## A survey of minimum direct gap and electron affinity in films with (110) faces

Below, 8 films with (110) faces are compared by their minimum direct gap and electron affinity, each calculated with PBE+D3(BJ) as implemented in GPAW. The crystal structures had been relaxed beforehand with LDA.

| crystal | crystal structure | film | minimum direct gap (eV) | electron affinity (eV) |
|---|---|---|---|---|
| ZnSnP2(110) | I-42d | 7.9 Å | 1.13 | 4.465 |
| SiS2(110) | I-42d | 9.5 Å | 2.36 | 4.271 |
| Si2N2O(110) | Cmc2_1 | 14.0 Å | 3.85 | 2.682 |
| MgO(110) | – | 8 Å, Mg at the surface | 3.09 | 2.601 |
| BeSe(110) | zinc blende | 9.0 Å | 4.43 | 1.653 |
| Mg3Cd2O5(110) | – | 8 Å, Cd at the surface | 0.95 | 4.336 |
| GaSb(110) | zinc blende | 8.6 Å | 1.10 | 3.933 |
| SiO2(110) | C222_1 | 4.3 Å | 5.62 | 2.716 |

Of all entries, SiO2(110) shows the largest minimum direct gap, 5.62 eV, and Mg3Cd2O5(110) the smallest, 0.95 eV. Broadly, crystals with a larger minimum direct gap tend to have a smaller electron affinity. Not every crystal follows this pattern. Compare SiO2(110) and MgO(110), whose minimum direct gap values are 5.62 eV and 3.09 eV, respectively. Although the minimum direct gap of SiO2(110) is larger, its electron affinity (2.716 eV) is larger than that of MgO(110) (2.601 eV).